Point defects in crystals that contain bromine: change in volume per atom and maximum gap near the Fermi level

I run PBEsol calculations in Quantum ESPRESSO 7.5 for 9 point defects in crystals that contain bromine, and the table shows the resulting change in volume per atom and maximum gap near the Fermi level.

| crystal | crystal structure | defect | change in volume (%) | max. gap near the Fermi level (eV) |
|---|---|---|---|---|
| Mg2VBr6 | P-31m | Zn-doped, cell of 27 atoms | -0.844 | 0.680 |
| PbBrF | P4/nmm | S-doped, cell of 24 atoms | -0.858 | 2.013 |
| Cs3BrCl2 | P-3m1 | O-doped, cell of 24 atoms | -2.670 | 2.876 |
| LiH2BrO | Cmcm | 25% Te | 4.360 | 2.934 |
| K6BrCl5 | C2/m | 20% S | 1.137 | 3.487 |
| RbBr | rock salt | I-doped, cell of 32 atoms | 1.404 | 4.076 |
| CaBr2 | Pnnm | I-doped, cell of 24 atoms | 1.530 | 4.102 |
| BaBrF | P4/nmm | Cl-doped, cell of 24 atoms | -0.881 | 4.750 |
| LiBr | rock salt | Cl-doped, cell of 32 atoms | -1.040 | 4.984 |

LiH2BrO with 25% Te has the largest change in volume per atom in the table, 4.360 %, and O-doped Cs3BrCl2 the smallest, -2.670 %. The maximum gap near the Fermi level tells you little about the change in volume per atom here. The two show no clear link in this table.